Here we collect 6 bismuth-doped crystals and their substitution energy, change in volume per atom and distance to the site's neighbours. Every value was calculated with SevenNet-l3i5, using SevenNet.

\begin{tabular}{lrrrrr}
\hline
crystal & crystal structure & defect & substitution energy (eV) & change in volume (\%) & mean distance to neighbours (Å) \\
\hline
SnPbTeS & R3m & Bi-doped, cell of 28 atoms & 1.0 & 0.06 & 3.2032 \\
Nb3Ge & Pm-3n & Bi-doped, cell of 32 atoms & 1.6 & 1.81 & 2.9976 \\
TaWN2 & Pmm2 & Bi-doped, cell of 24 atoms & 6.0 & 2.36 & 2.4897 \\
HfNbCN & R3m & Bi-doped, cell of 28 atoms & 6.1 & 3.64 & 2.4656 \\
MgSiO3 & C2/c & Bi-doped, cell of 40 atoms & 7.2 & 5.91 & 2.1183 \\
ZrHfSi2O8 & I-4m2 & Bi-doped, cell of 36 atoms & 8.6 & 4.14 & 2.0367 \\
\hline
\end{tabular}

Of all crystals in the table, Bi-doped SnPbTeS has the largest distance to the site's neighbours (3.2032 Å) and Bi-doped ZrHfSi2O8 the smallest distance to the site's neighbours (2.0367 Å). Ranking the crystals by distance to the site's neighbours gives exactly the ranking by substitution energy in reverse, with no crystal out of place.

These are neutral defects, with energies given for exchange of atoms with the pure elements.